Listed below are the bulk modulus, volume per atom and Debye temperature of 10 crystals of three elements. All values were calculated with PBEsol using VASP.

| crystal | structure | bulk modulus (GPa) | volume per atom (Å³) | elastic Debye temperature (K) |
|---|---|---|---|---|
| GePb3Se4 | Pm-3m | 59 | 26.780 | 226 |
| Mg8SiPb3 | Pm-3m | 43 | 25.028 | 267 |
| Ba2TeS5 | Cmm2 | 41 | 24.680 | 278 |
| Mg2SeS | R-3m | 72 | 18.756 | 462 |
| InNi3Bi | P-6m2 | 128 | 15.997 | 274 |
| Al3Cu2Sn | Fmm2 | 101 | 15.823 | 401 |
| BaLi4N2 | I4_1/amd | 52 | 14.712 | 356 |
| AlInO3 | R32 | 201 | 10.591 | 590 |
| ScTi2N3 | Immm | 269 | 9.839 | 933 |
| ZrTi3H8 | I4/mmm | 146 | 7.473 | 419 |

Among the crystals listed, the volume per atom is largest for GePb3Se4 at 26.780 Å³ and smallest for ZrTi3H8 at 7.473 Å³. A tendency is seen for the Debye temperature to be lower in crystals whose volume per atom is larger. An exception is Mg2SeS: its volume per atom is larger than that of BaLi4N2 (18.756 Å³ against 14.712 Å³), yet its Debye temperature is higher (462 K against 356 K).